For 8 crystals of space group Pm-3m that contain nitrogen I computed the maximum atomic spin moment and elastic constant C11 with PBEsol in VASP, and the results are collected in the table below.

| crystal | max. spin moment of an atom (μB) | C11 (GPa) |
|---|---|---|
| Fe4N | 2.94 | 279 |
| GaCo3N | 0.80 | 432 |
| Co4N | 1.90 | 461 |
| Cr4C3N | 1.47 | 599 |
| Fe3PdN | 2.50 | 369 |
| HfCr3N4 | 2.56 | 561 |
| Hf3VN4 | 1.49 | 642 |
| Co3PbN | 0.95 | 272 |

Of all the entries, Hf3VN4 shows the highest elastic constant C11 (642 GPa) and Co3PbN the lowest (272 GPa). The elastic constant C11 does not follow the maximum atomic spin moment in any clear way in this set.